### Computed density of states near the Fermi level, maximum atomic spin moment and degree of spin polarisation near the Fermi level of crystals that contain germanium

This table holds density of states near the Fermi level, maximum atomic spin moment and degree of spin polarisation near the Fermi level of 11 crystals that contain germanium. None of it is measured. I calculated everything with r2SCAN in GPAW 26.7.0. All structures had been relaxed with PBEsol first. The mean atomic mass is not computed. I derived it from the formula.

```
crystal	DOS within 0.2 eV of the Fermi level (states/eV per atom)	max. spin moment of an atom (μB)	mean atomic mass (u)	degree of spin polarisation (%)
MnCoNiGe (F-43m)	0.4	3.54	61.3	11.41
MnFe2Ge (Heusler)	0.9	2.19	59.8	18.96
YCrGe3 (P6_3/mmc)	0.3	1.97	71.8	2.80
CrMoGe2S2 (P2/m)	0.6	1.66	59.6	9.45
Co3Ge2 (P-6m2)	0.9	1.34	64.4	55.77
CoWGe (P-62m)	0.5	1.10	105.1	13.51
Co3W3SiGe2 (P-62m)	0.5	1.04	100.2	1.18
InCo2Ge (Heusler)	0.4	0.95	76.3	2.11
Nb3Co3SiGe2 (P-62m)	0.6	0.76	69.9	13.10
Ti3Co3SiGe2 (P-62m)	0.6	0.42	54.9	13.61
GaCo3Ge2 (P6/mmm)	0.7	0.35	65.3	63.69
```

The degree of spin polarisation near the Fermi level is highest for GaCo3Ge2, with 63.69 %, and lowest for Co3W3SiGe2, with 1.18 %. Where the density of states near the Fermi level is higher, the degree of spin polarisation near the Fermi level is mostly higher as well. CrMoGe2S2 and CoWGe go against this. CrMoGe2S2 has the higher density of states near the Fermi level (0.6 states/eV per atom against 0.5 states/eV per atom), yet its degree of spin polarisation near the Fermi level is lower: 9.45 % against 13.51 %.